This table covers 18 crystals that contain titanium. The columns give mean nearest-neighbour distance, density and formation energy, calculated with PBEsol in ABINIT.

```
crystal             mean nearest-neighbour distance (Å)  density (g/cm³)  formation energy (eV/atom)
Hf2TiC3 (Immm)                                   2.2364           10.590                      -0.936
ZrHfTiPb3O9 (P3m1)                               2.0754            8.853                      -2.499
TiTa2Si6 (C222)                                  2.5529            7.552                      -0.628
Ba2TiSnO6 (P4mm)                                 2.1294            6.634                      -2.747
Zr2HfTiO8 (C2/m)                                 2.0101            6.194                      -3.383
Ti2InB (P6_3/mmc)                                2.3975            5.811                      -0.411
Ti2GeC (P6_3/mmc)                                2.2590            5.756                      -0.919
ZrHfTi2O8 (Cm)                                   1.9582            5.417                      -3.330
TiZnO3 (R-3)                                     1.8967            5.254                      -2.479
Sr2ZrTiO6 (P4mm)                                 2.0692            5.219                      -3.294
TiTaAl6 (Cmmm)                                   2.6975            5.191                      -0.371
Ti6O (P-31m)                                     2.0690            4.856                      -0.865
TiSnSe4 (P222_1)                                 2.4468            4.743                      -0.527
BaTiB2O6 (R-3)                                   1.5695            4.222                      -2.882
TiGeO3 (R-3)                                     1.9115            4.010                      -2.343
Sc2TiSiO7 (Cm)                                   1.7736            3.452                      -3.308
Rb2TiCl6 (Fm-3m)                                 2.5963            2.949                      -1.904
K2TiCl6 (Fm-3m)                                  2.5792            2.443                      -1.872
```

Where the formation energy is higher, the mean nearest-neighbour distance is mostly larger too. Compare Ti2InB and Rb2TiCl6. For Ti2InB, the formation energy is -0.411 eV/atom, for Rb2TiCl6 it is -1.904 eV/atom. So the formation energy of Ti2InB is higher. But the mean nearest-neighbour distance of Ti2InB, 2.3975 Å, is smaller than that of Rb2TiCl6, 2.5963 Å. The mean nearest-neighbour distance is largest for TiTaAl6 (2.6975 Å) and smallest for BaTiB2O6 (1.5695 Å).